The table lists mean nearest-neighbour distance, minimum optical phonon frequency and band gap for 10 crystals of space group P6_3/mmc that contain nitrogen. All values were calculated with PBEsol in Quantum ESPRESSO 7.5.

| crystal | mean nearest-neighbour distance (Å) | min. optical phonon at Γ (cm⁻¹) | band gap (eV) |
|---|---|---|---|
| Li3N | 2.04 | 231.14 | 1.21 |
| YN | 2.30 | 120.28 | 0.61 |
| Ti4AlN3 | 2.16 | 69.28 | 0.00 |
| AlW2N | 2.32 | 16.40 | 0.00 |
| MoN2 | 1.61 | 161.77 | 1.08 |
| WMoN2 | 2.16 | 81.10 | 0.00 |
| WN | 2.16 | 81.34 | 0.00 |
| Ti2SiN | 2.21 | 124.53 | 0.00 |
| ZnMoN2 | 2.12 | 67.09 | 0.24 |
| WN2 | 1.63 | 122.81 | 1.27 |

The mean nearest-neighbour distance mostly runs against the band gap. A larger band gap tends to mean a smaller mean nearest-neighbour distance. An example that breaks the trend is YN, whose band gap of 0.61 eV is larger than the 0.00 eV of Ti4AlN3, but whose mean nearest-neighbour distance of 2.30 Å is larger than the 2.16 Å of Ti4AlN3.